For 8 crystals that contain tellurium, MN15 calculations in VASP 6.6.1 yield the mean nearest-neighbour distance and density shown in the table. The formula alone sets the mean atomic mass, so this column is not a calculated result.

\begin{tabular}{lrrrr}
\hline
crystal & structure & mean nearest-neighbour distance (Å) & density (g/cm³) & mean atomic mass (u) \\
\hline
Ga2Cu2Te3S & C2 & 2.4268 & 5.663 & 85.2 \\
ZrTeO & P4/nmm & 2.4624 & 6.562 & 78.3 \\
ZnCu2GeTe4 & I-42m & 2.5933 & 5.896 & 96.9 \\
Cu2HgGeTe4 & I-42m & 2.6182 & 6.637 & 113.8 \\
CdCu2GeTe4 & I-42m & 2.6204 & 5.985 & 102.8 \\
MgCu2GeTe4 & I-42m & 2.6222 & 5.354 & 91.8 \\
InAgTeSe & I2\_12\_12\_1 & 2.6611 & 5.867 & 107.3 \\
CdTe & zinc blende & 2.8175 & 5.787 & 120.0 \\
\hline
\end{tabular}

CdTe has the largest mean nearest-neighbour distance in the table, at 2.8175 Å, and Ga2Cu2Te3S the smallest, at 2.4268 Å. Crystals with a larger mean nearest-neighbour distance mostly have a higher mean atomic mass as well. Compare MgCu2GeTe4 and Cu2HgGeTe4. The mean nearest-neighbour distance of MgCu2GeTe4 is larger, 2.6222 Å against 2.6182 Å, yet its mean atomic mass of 91.8 u is lower than the 113.8 u of Cu2HgGeTe4.